### Oxygen vacancies: calculated gap between filled and empty levels and defect formation energy

The following table gathers calculated values of the gap between filled and empty levels and defect formation energy for 14 oxygen vacancies. All of them come from PBE calculations carried out in Quantum ESPRESSO 7.5.

| crystal | crystal structure | defect | gap between filled and empty levels (eV) | defect formation energy (eV) |
|---|---|---|---|---|
| Li2TaNbO6 | Amm2 | O vacancy (next to 1 Nb), cell of 29 atoms | 0.98 | 5.2 |
| AlInO3 | R3c | O vacancy, cell of 39 atoms | 1.58 | 4.6 |
| Ti3VO8 | Pm | O vacancy (site 6 of 8), cell of 23 atoms | 0.00 | 5.8 |
| MgZnAl4O8 | F-43m | O vacancy (next to 3 Al and 1 Zn), cell of 27 atoms | 2.53 | 5.5 |
| ZrHfPb2O6 | R3m | O vacancy (3-fold site), cell of 29 atoms | 0.72 | 5.0 |
| NbO2 | I4_1/a | O vacancy (site 1 of 2), cell of 23 atoms | 0.00 | 5.7 |
| K3NaCr2O8 | P-3m1 | O vacancy (site 2 of 2), cell of 27 atoms | 0.00 | 4.3 |
| Mg3Zn2CdO6 | P3m1 | O vacancy (site 6 of 6), cell of 35 atoms | 0.33 | 4.3 |
| Sc2GaInO6 | P-3m1 | O vacancy (next to 3 Ga and 1 Sc), cell of 29 atoms | 1.48 | 3.3 |
| TaNO | P2_1/c | O vacancy, cell of 23 atoms | 0.00 | 5.3 |
| Zr2HfTiO8 | I-4 | O vacancy (4-fold site), cell of 23 atoms | 0.57 | 5.5 |
| CsLiH4SO5 | Cm | O vacancy (site 1 of 4), cell of 23 atoms | 4.37 | 3.5 |
| Li6BrClO2 | P4/mmm | O vacancy, cell of 29 atoms | 1.58 | 6.5 |
| AlGa2InO6 | Cm | O vacancy (next to 2 Al), cell of 29 atoms | 2.09 | 5.3 |

The defect formation energy is highest for the O vacancy in Li6BrClO2 (6.5 eV) and lowest for the O vacancy in Sc2GaInO6 (3.3 eV). No clear connection between the gap between filled and empty levels and the defect formation energy emerges from these data.